The following 6 crystals that contain sulfur were calculated with r2SCAN in VASP, and the table gives their extinction coefficient at 193 nm, refractive index at 193 nm, reflectance at 589 nm and band gap.

```
crystal    structure  extinction coefficient at 193 nm  refractive index at 193 nm  reflectance at 589 nm (%)  band gap (eV)
TlCuS2         P-4m2                              1.67                       1.969                      27.57           0.00
Ba3AsPS8        P3m1                              1.68                       2.289                      18.30           1.73
Mg3ZnS4        P-43m                              1.41                       2.749                      13.67           3.59
Cu2ZnSnS4       Ama2                              1.69                       2.476                      22.62           0.00
AlGaTeSeS         Cc                              1.96                       2.094                      21.51           2.27
GaIn3S6           P1                              1.62                       2.321                      19.81           1.65
```

There is a tendency for the reflectance at 589 nm to be lower in crystals whose band gap is larger, with some exceptions. The tendency does not hold for AlGaTeSeS compared with Ba3AsPS8. With a larger band gap (2.27 eV, against 1.73 eV for Ba3AsPS8), AlGaTeSeS has a higher reflectance at 589 nm, 21.51 % against 18.30 %.